Summary of minimum direct gap, ionisation energy and electron affinity across films with (100) faces

Calculated minimum direct gap, ionisation energy and electron affinity for 13 films with (100) faces are tabulated here. Method: HSE06@PBE, program: GPAW 26.7.0. Relaxation was done separately, with PBE, ahead of these calculations.

```
crystal         crystal structure                    film  minimum direct gap (eV)  ionisation energy (eV)  electron affinity (eV)
Si4GeSn(100)                 Imm2         6.0 Å, H-capped                      1.8                     4.9                    3.14
LiBeAs(100)                     –  9 Å, Li at the surface                      2.0                     4.6                    2.86
Al2InAs2P(100)               Imm2                   4.1 Å                      2.7                     6.0                    3.39
Zn4CdSe4S(100)               Imm2                   6.1 Å                      2.7                     6.5                    3.71
Zn2CdS3(100)                I-4m2                   3.9 Å                      3.4                     6.7                    3.33
ZnSiN2(100)                Pna2_1                  13.2 Å                      3.4                     6.5                    3.13
GaAlN2(100)                Pmn2_1                   6.3 Å                      3.5                     6.8                    3.28
AlGaO3(100)                  C2/m                  17.7 Å                      4.8                     8.2                    3.43
Nb2O5(100)                   C2/m                   6.5 Å                      4.9                     7.1                    3.09
LiGeBO4(100)                  I-4                   4.6 Å                      5.6                     8.3                    2.70
HfO2(100)                P4_2/mnm                   4.9 Å                      6.0                     8.9                    3.07
SiO2(100)                P4_32_12                   7.6 Å                      7.4                     9.4                    2.02
BaSrF4(100)                Pmn2_1                   8.0 Å                      7.9                     8.8                    0.90
```

In most cases a higher ionisation energy comes with a larger minimum direct gap. Si4GeSn(100) and LiBeAs(100) run against this: Si4GeSn(100) has the higher ionisation energy (4.9 eV against 4.6 eV), yet its minimum direct gap is smaller, 1.8 eV against 2.0 eV.